Using the unnamed code with PBE, we computed the density and volume per atom of 8 crystals that contain molybdenum, and the table reports the results. The mean atomic mass needs no calculation, since it follows from the chemical formula alone.

| crystal | structure | density (g/cm³) | mean atomic mass (u) | volume per atom (Å³) |
|---|---|---|---|---|
| Ir4Mo | P6/mmm | 15.94 | 172.97 | 18.0 |
| WMo5 | P-3m1 | 11.28 | 110.60 | 16.3 |
| MoSe | CsCl type | 9.33 | 87.46 | 15.6 |
| NbMo3Te2 | P6/mmm | 8.98 | 105.99 | 19.6 |
| Mo2Ge | antifluorite | 8.34 | 88.18 | 17.6 |
| Zr3RhMo | Pm-3m | 6.54 | 94.51 | 24.0 |
| KMo2 | P6/mmm | 6.46 | 77.00 | 19.8 |
| SrMo2 | Pnnm | 6.17 | 93.17 | 25.1 |

The values of the volume per atom span a range between MoSe, at 15.6 Å³, and SrMo2, at 25.1 Å³. As a rule, though not without exceptions, the crystals with the higher densities show the smaller volumes per atom. An example that departs from the trend is Ir4Mo. Its density of 15.94 g/cm³ lies above the 9.33 g/cm³ of MoSe, yet its volume per atom is larger: 18.0 Å³ against 15.6 Å³. Although Ir4Mo has the larger volume per atom, it is the denser of the two because its atoms are heavier on average, 172.97 u against 87.46 u for MoSe. Density is the mean atomic mass divided by the volume per atom, so this difference in mass accounts for the result.